**Computed elastic constant C11 and minimum optical phonon frequency of crystals with the Heusler structure that contain antimony**

Below are elastic constant C11 and minimum optical phonon frequency for 6 crystals with the Heusler structure that contain antimony. Every value comes from PBEsol calculations done in Quantum ESPRESSO.

| crystal | C11 (GPa) | min. optical phonon at Γ (cm⁻¹) |
|---|---|---|
| NaAu2Sb | 77.87 | 46.21 |
| Mg2AgSb | 91.57 | 65.55 |
| NaAg2Sb | 61.32 | 72.25 |
| FeNi2Sb | 164.29 | 136.68 |
| Ca2AgSb | 81.79 | 64.67 |
| MnNi2Sb | 160.89 | 132.36 |

At the top of the range sits FeNi2Sb, with a minimum optical phonon frequency of 136.68 cm⁻¹. NaAu2Sb is at the bottom with 46.21 cm⁻¹. On the whole, minimum optical phonon frequency and elastic constant C11 rise together. Where the minimum optical phonon frequency is higher, the elastic constant C11 is mostly higher too. Not every pair follows the tendency. The minimum optical phonon frequency of NaAg2Sb is higher than that of Ca2AgSb (72.25 cm⁻¹ versus 64.67 cm⁻¹), while its elastic constant C11 of 61.32 GPa is lower than the 81.79 GPa of Ca2AgSb. Averaged over the 3 crystals that contain silver, the minimum optical phonon frequency is 67.49 cm⁻¹. The remaining crystals average 105.08 cm⁻¹.